## Worked example: the formation energy, minimum direct gap and volume per atom of crystals that contain silicon

In this example we consider 12 crystals that contain silicon. For each of them the formation energy, minimum direct gap and volume per atom were calculated at the PBE level using Quantum ESPRESSO, and the results are collected in the following table.

```
crystal    structure  formation energy (eV/atom)  minimum direct gap (eV)  volume per atom (Å³)
SiC3             R3m                       0.416                     3.10                 8.183
HfSi2Ge3        P3m1                       0.226                     0.41                24.111
Si5Ge2C          I-4                       0.099                     0.26                17.952
Si4GeC5           Cm                      -0.137                     2.02                10.826
Mg6SiGe2        Immm                      -0.232                     0.42                21.836
MgSiP2        Pna2_1                      -0.442                     1.95                21.310
CrAg6SiO8         R3                      -0.991                     1.07                15.209
Hf2SiN4        I-42d                      -1.393                     1.78                12.552
Si2GeSnO8         Pm                      -1.998                     2.03                 9.537
MgSiO3            Cm                      -2.471                     1.37                10.723
HfSi2SnO8      I-4m2                      -2.616                     2.61                11.058
Y2Si2O7         C2/m                      -3.217                     4.90                13.284
```

There is a general tendency for the volume per atom to be smaller where the minimum direct gap is larger. The trend does not hold for Y2Si2O7 and MgSiO3. Although the minimum direct gap of Y2Si2O7 is larger (4.90 eV compared with 1.37 eV), its volume per atom of 13.284 Å³ is larger than the 10.723 Å³ of MgSiO3.

If we separate the 5 crystals that contain oxygen from the rest, we find an average volume per atom of 11.962 Å³ for this group and 16.681 Å³ for the remaining crystals. The volume per atom ranges from 8.183 Å³ for SiC3 to 24.111 Å³ for HfSi2Ge3.